### Computed volume per atom, formation energy and density of states near the Fermi level for crystals of space group Pm-3m

Listed below are the volume per atom, formation energy and density of states near the Fermi level of 12 crystals of space group Pm-3m. All values were calculated with vdW-DF-C09 in SIESTA.

\begin{tabular}{lrrr}
\hline
crystal & volume per atom (Å³) & formation energy (eV/atom) & DOS within 0.2 eV of the Fermi level (states/eV per atom) \\
\hline
Ti3CrN4 & 9.19 & -1.955 & 0.4 \\
Sc3ZnO & 16.00 & -1.580 & 0.4 \\
HfTi3N4 & 10.00 & -2.255 & 0.4 \\
ZrTi3N4 & 10.13 & -2.231 & 0.4 \\
Ti3NbN4 & 9.73 & -2.098 & 0.4 \\
Ga4N & 16.53 & 0.256 & 0.5 \\
MgSc3O & 17.65 & -1.389 & 0.5 \\
Cd3SbAs & 27.27 & 0.422 & 0.9 \\
Mn4N & 10.11 & -0.359 & 1.0 \\
Sc3CuO & 15.74 & -1.422 & 1.0 \\
Fe4N & 10.30 & -0.195 & 1.3 \\
Ni4N & 10.01 & -0.042 & 1.6 \\
\hline
\end{tabular}

Of all entries, Cd3SbAs has the highest formation energy and HfTi3N4 the lowest formation energy, with 0.422 eV/atom and -2.255 eV/atom. In general, the density of states near the Fermi level is higher for crystals whose formation energy is higher.

One exception is Ga4N, whose formation energy (0.256 eV/atom) is higher than that of Mn4N (-0.359 eV/atom) while its density of states near the Fermi level (0.5 states/eV per atom) is lower than that of Mn4N (1.0 states/eV per atom). The same holds for Cd3SbAs and Fe4N: although the formation energy of Cd3SbAs (0.422 eV/atom) is higher than that of Fe4N (-0.195 eV/atom), the density of states near the Fermi level of Cd3SbAs (0.9 states/eV per atom) is lower than that of Fe4N (1.3 states/eV per atom). The 4 crystals that contain titanium have a mean formation energy of -2.135 eV/atom, the others one of -0.539 eV/atom.